# Calculated density of states near the Fermi level and defect formation energy of point defects in crystals that contain zirconium

The table below lists the density of states near the Fermi level and defect formation energy of 11 point defects in crystals that contain zirconium, all calculated at the r2SCAN level with the unnamed code.

| crystal | crystal structure | defect | DOS within 0.4 eV of the Fermi level (states/eV per atom) | defect formation energy (eV) |
|---|---|---|---|---|
| ZrHfTi2N4 | Pmmm | Hf-on-Zr antisite, cell of 32 atoms | 0.401 | −0.1 |
| Zr2Ta5C7 | C2/m | C vacancy (site 1 of 4), cell of 27 atoms | 0.283 | 1.0 |
| Zr3Au | Pm-3n | C interstitial, cell of 33 atoms | 0.860 | 1.2 |
| ZrTa2C3 | P-3m1 | C vacancy (next to 3 Ta and 3 Zr), cell of 23 atoms | 0.295 | 1.4 |
| ZrTa4C5 | R-3m | C vacancy (site 2 of 3), cell of 39 atoms | 0.304 | 1.4 |
| ZrH2 | I4/mmm | B interstitial, cell of 25 atoms | 0.260 | 1.8 |
| Zr6Al2Fe | P-62m | Fe-on-Al antisite, cell of 27 atoms | 1.052 | 2.0 |
| Zr2TaGe2 | P4/mbm | Ta vacancy, cell of 39 atoms | 0.483 | 2.4 |
| Zr2Rh | I4/mcm | Zr-on-Rh antisite, cell of 24 atoms | 1.173 | 3.9 |
| ZrSi2 | Cmcm | Zr interstitial, cell of 31 atoms | 0.361 | 6.3 |
| ZrHf3C4 | Pmmm | Hf vacancy (site 1 of 2), cell of 31 atoms | 0.241 | 9.5 |

Knowing the defect formation energy of a crystal in this set would tell one little about its density of states near the Fermi level.

Each defect is treated as neutral, with its energy referred to the pure elements as the source or sink of atoms.